The table lists the minimum direct gaps of 8 crystals that contain selenium, calculated with rSCAN in GPAW. The geometries were taken from an earlier relaxation with r2SCAN. Values of the mean atomic mass were taken from the formula of each crystal rather than from the calculations.

| crystal | structure | minimum direct gap (eV) | mean atomic mass (u) |
|---|---|---|---|
| Pb6SeS5 | P2/m | 0.582 | 123.5 |
| Cd2TeSe | R3m | 0.591 | 107.8 |
| VAg3Se4 | I-43m | 0.166 | 86.3 |
| ZnCdSe2 | P3m1 | 1.150 | 83.9 |
| LiInSe2 | P-4m2 | 1.653 | 69.9 |
| SiSe2 | P3_121 | 2.159 | 62.0 |
| SiSe2 | P6_222 | 1.228 | 62.0 |
| Mg3Zn3Se5S | Cm | 2.274 | 58.0 |

Of the crystals listed, Mg3Zn3Se5S had the largest minimum direct gap (2.274 eV) and VAg3Se4 the smallest (0.166 eV). Crystals with a larger minimum direct gap mostly showed a lower mean atomic mass. One deviation concerned Pb6SeS5 and VAg3Se4. Although Pb6SeS5 had the larger minimum direct gap, with 0.582 eV against 0.166 eV, its mean atomic mass (123.5 u) was higher than that of VAg3Se4 (86.3 u).